For 13 crystals of space group Pm-3m, we calculated the volumes per atom with revPBE, using VASP, and collect the results in the following table. The mean atomic mass is given for reference. It depends only on the formula and was not computed.

| crystal | volume per atom (Å³) | mean atomic mass (u) |
|---|---|---|
| Ca3AsP | 31.16 | 45 |
| Ni | 12.89 | 59 |
| Se | 23.25 | 79 |
| Sr3SnO | 28.62 | 80 |
| Y | 36.23 | 89 |
| Ru | 16.04 | 101 |
| Rh | 16.58 | 103 |
| Cd | 28.42 | 112 |
| Te | 33.40 | 128 |
| Hf | 25.32 | 178 |
| Ta | 20.93 | 181 |
| Pt | 18.26 | 195 |
| Au | 21.28 | 197 |

We find no clear connection between the mean atomic mass and the volume per atom for these crystals. Among the crystals in the table, Y has the largest volume per atom (36.23 Å³) and Ni has the smallest volume per atom (12.89 Å³).